Crystals of three elements compared by density and volume per atom

Using LAMMPS with rigid-ion Morse, we calculated the density and volume per atom of 9 crystals of three elements. Here are the numbers. We list the mean atomic mass for reference. It is taken from the formula rather than computed.

```
crystal  structure  density (g/cm³)  mean atomic mass (u)  volume per atom (Å³)
Ca2SnO4       Pbam            4.737                 37.55                  13.2
Mg3ZnO4     P2_1/m            4.464                 25.29                   9.4
MgZnO2       P-4m2            4.251                 30.42                  11.9
Li2TiO3       Immm            3.439                 18.29                   8.8
Ca5ZnO6      P-6m2            3.133                 30.15                  16.0
Mg2TiO4      I-42d            2.985                 22.92                  12.8
TiGeO4       P-3m1            2.321                 30.75                  22.0
Ti3SnO8       P3m1            2.194                 32.53                  24.6
TiSiO4        P321            2.056                 23.32                  18.8
```

Broadly speaking, the crystals whose volume per atom is larger are the ones whose density is lower. For Ca2SnO4 against Li2TiO3 it works the other way: the larger volume per atom belongs to Ca2SnO4 (13.2 Å³ against 8.8 Å³), but the density of Ca2SnO4 is higher (4.737 g/cm³ against 3.439 g/cm³). The higher density of Ca2SnO4 comes from its heavier atoms. They average 37.55 u, against 18.29 u for Li2TiO3, which more than makes up for the larger volume per atom in Ca2SnO4.